Computed c-axis Drude plasma energy, Poisson's ratio, Young's modulus and longitudinal speed of sound for crystals that contain niobium

What follows is a table of 9 crystals that contain niobium with their c-axis Drude plasma energy, Poisson's ratio, Young's modulus and longitudinal speed of sound, each value calculated with PBE in VASP 6.6.1.

| crystal | c-axis Drude plasma energy (eV) | Poisson's ratio | Young's modulus (GPa) | longitudinal speed of sound (km/s) |
|---|---|---|---|---|
| NbN (WC type) | 1.334 | 0.222 | 523.90 | 8.596 |
| NbB2 (P6/mmm) | 8.477 | 0.212 | 498.62 | 9.071 |
| NbMoCN (P3m1) | 3.128 | 0.241 | 488.23 | 8.350 |
| NbCr2MoN2 (P4mm) | 2.261 | 0.281 | 381.48 | 7.764 |
| TaNbN (P3m1) | 6.290 | 0.294 | 311.43 | 5.948 |
| NbAlRu2 (P4/mmm) | 2.461 | 0.286 | 279.07 | 6.387 |
| NbAlCo2 (P4/mmm) | 5.211 | 0.295 | 237.79 | 6.415 |
| TaNb (P4/nmm) | 8.191 | 0.371 | 142.65 | 4.507 |
| Nb2CO (P3m1) | 1.626 | 0.394 | 121.76 | 6.225 |

As far as this table goes, the c-axis Drude plasma energy shows no clear dependence on the longitudinal speed of sound. The highest c-axis Drude plasma energy belongs to NbB2 and the lowest c-axis Drude plasma energy belongs to NbN, with values of 8.477 eV and 1.334 eV.